The values of longitudinal speed of sound, maximum zone-centre phonon frequency without LO shift and Poisson's ratio shown here for 12 crystals of space group P2_1/c come from PET-OMat-S calculations carried out in UPET.

\begin{tabular}{lrrr}
\hline
crystal & longitudinal speed of sound (km/s) & max. phonon at Γ, no LO shift (cm⁻¹) & Poisson's ratio \\
\hline
MnRhS4 & 7.6 & 405.8 & 0.1869 \\
TiNbS4 & 5.9 & 401.9 & 0.2142 \\
CrCoTe4 & 4.5 & 315.3 & 0.2174 \\
CrSe2O6 & 4.0 & 963.7 & 0.2193 \\
SrGa2As2 & 3.8 & 252.1 & 0.2463 \\
HfVO4 & 7.0 & 765.7 & 0.2955 \\
CoAgAs4 & 4.6 & 270.5 & 0.3029 \\
TaIrO4 & 6.0 & 796.9 & 0.3166 \\
ZnCuS4 & 5.0 & 493.2 & 0.3433 \\
K2SnI6 & 1.5 & 152.7 & 0.3597 \\
CoAuTe4 & 3.2 & 192.1 & 0.3634 \\
SrVAs2 & 3.3 & 339.1 & 0.3890 \\
\hline
\end{tabular}

In this set, K2SnI6 has the lowest longitudinal speed of sound, at 1.5 km/s, and MnRhS4 the highest longitudinal speed of sound, at 7.6 km/s. On the whole, crystals with a higher longitudinal speed of sound also have a higher maximum zone-centre phonon frequency without LO shift, though the trend is not strict. Comparing MnRhS4 and CrSe2O6 shows an exception. The longitudinal speed of sound is higher for MnRhS4 (7.6 km/s) than for CrSe2O6 (4.0 km/s). The maximum zone-centre phonon frequency without LO shift, however, is lower for MnRhS4 (405.8 cm⁻¹) than for CrSe2O6 (963.7 cm⁻¹).